Point defects in crystals that contain magnesium and their maximum atomic spin moment and distance to the site's neighbours

This table holds the maximum atomic spin moment and distance to the site's neighbours of 13 point defects in crystals that contain magnesium. The numbers come from r2SCAN calculations run in the unnamed plane-wave code.

| crystal | crystal structure | defect | max. spin moment of an atom (μB) | mean distance to neighbours (Å) |
|---|---|---|---|---|
| MgZn2O3 | Pmm2 | 6.25% Ag | 0.279 | 2.2092 |
| MgSe | zinc blende | W-doped, cell of 54 atoms | 2.502 | 2.5786 |
| Mg2TiGeO6 | R3 | Ga-doped, cell of 40 atoms | 0.115 | 1.9949 |
| MgS | P6_3mc | Ag-doped, cell of 32 atoms | 0.215 | 2.5248 |
| MgSiN2 | Pna2_1 | 12.5% Sb | 0.210 | 2.4068 |
| MgMoO4 | C2/m | Ta-doped, cell of 24 atoms | 0.373 | 1.8474 |
| MgZn6Te2Se5 | R3m | Sb-doped, cell of 42 atoms | 0.356 | 2.9930 |
| MgCu2O3 | Pmmn | Cr-doped, cell of 48 atoms | 2.503 | 1.9737 |
| Mg2ZnO3 | P-3m1 | 4.17% N | 0.506 | 2.0749 |
| Mg2ZrO4 | I-42d | 12.5% N | 0.638 | 2.0547 |
| MgAl2O4 | Cmcm | Na-doped, cell of 42 atoms | 0.302 | 2.2318 |
| La2MgHfO6 | P2_1/c | 8.33% N | 0.693 | 2.3379 |
| MgO | rock salt | Co-doped, cell of 54 atoms | 2.608 | 2.1238 |

In this table, maximum atomic spin moment and distance to the site's neighbours show no clear relation. Of the crystals listed, 9 contain oxygen. Their distance to the site's neighbours averages 2.0943 Å, against 2.6258 Å for the others.